UPET 0.3.1 was used with PET-MAD-S 1.6 to calculate the formation energies of 13 crystals that contain indium. The table gives the results. Mean atomic mass depends only on the formula. It is not a result of the calculations.

\begin{tabular}{lrrr}
\hline
crystal & structure & mean atomic mass (u) & formation energy (eV/atom) \\
\hline
Sc2InN3 & C2/m & 41 & -1.45 \\
Na2AlInCl6 & P4/mmm & 40 & -1.42 \\
In2AuBiSe2 & I-4m2 & 132 & -0.22 \\
Rb2ScInF6 & Fm-3m & 44 & -3.29 \\
ScAlIn4As6 & P3m1 & 82 & -0.52 \\
Ga4In2As5P & Pm & 76 & -0.41 \\
GaInTe2 & I222 & 110 & -0.32 \\
GaInSb2 & P-4m2 & 107 & -0.22 \\
Al5InP6 & Pmm2 & 36 & -0.67 \\
Al3InSb2P2 & Cm & 63 & -0.38 \\
InAlSb2 & Ima2 & 96 & -0.24 \\
Al3InAs4 & Amm2 & 62 & -0.54 \\
AlGa2InSb4 & Ima2 & 96 & -0.23 \\
\hline
\end{tabular}

Split the table in two. The 3 crystals that contain scandium average −1.75 eV/atom in formation energy. The others average −0.47 eV/atom. In most pairs of crystals, the one with the higher formation energy also has the higher mean atomic mass. Al5InP6 is an exception. Its formation energy is higher than that of Rb2ScInF6, −0.67 eV/atom against −3.29 eV/atom. Yet its mean atomic mass is lower, 36 u against 44 u.